This table holds volume per atom, formation energy and lattice parameter c of 13 crystals of space group R-3 that contain oxygen. None of it is measured. I calculated everything with HSE06 in VASP 6.6.1.

| crystal | volume per atom (Å³) | formation energy (eV/atom) | c (Å) |
|---|---|---|---|
| CdPbO3 | 14.0 | -0.9520 | 15.148 |
| ZnSnO3 | 11.5 | -1.6030 | 14.138 |
| ZnGeO3 | 9.9 | -1.6791 | 13.922 |
| BaSbO3 | 15.1 | -2.0722 | 14.614 |
| ZnSiO3 | 9.0 | -2.2962 | 13.832 |
| CaSnO3 | 13.4 | -2.3407 | 15.361 |
| HfCdO3 | 13.1 | -2.6720 | 15.018 |
| HfZnO3 | 11.5 | -2.7693 | 14.078 |
| La2MgGeO6 | 11.7 | -3.0092 | 13.292 |
| La2AlInO6 | 12.4 | -3.0284 | 13.476 |
| La2AlGaO6 | 11.3 | -3.1702 | 13.199 |
| La2MgSiO6 | 11.0 | -3.3309 | 13.092 |
| La2MgHfO6 | 13.0 | -3.5239 | 13.744 |

Of all entries, CaSnO3 has the largest lattice parameter c (15.361 Å) and La2MgSiO6 the smallest (13.092 Å). Where the formation energy is higher, the lattice parameter c is mostly larger as well. One exception: ZnSnO3 has a higher formation energy than CaSnO3, -1.6030 eV/atom against -2.3407 eV/atom, but its lattice parameter c is smaller, 14.138 Å against 15.361 Å. The lattice parameter c increases steadily along ZnSiO3 13.832 Å, ZnGeO3 13.922 Å, ZnSnO3 14.138 Å, where only one element changes, down its group. Averaged over the 5 crystals that contain lanthanum, the lattice parameter c is 13.361 Å. For the others it is 14.514 Å.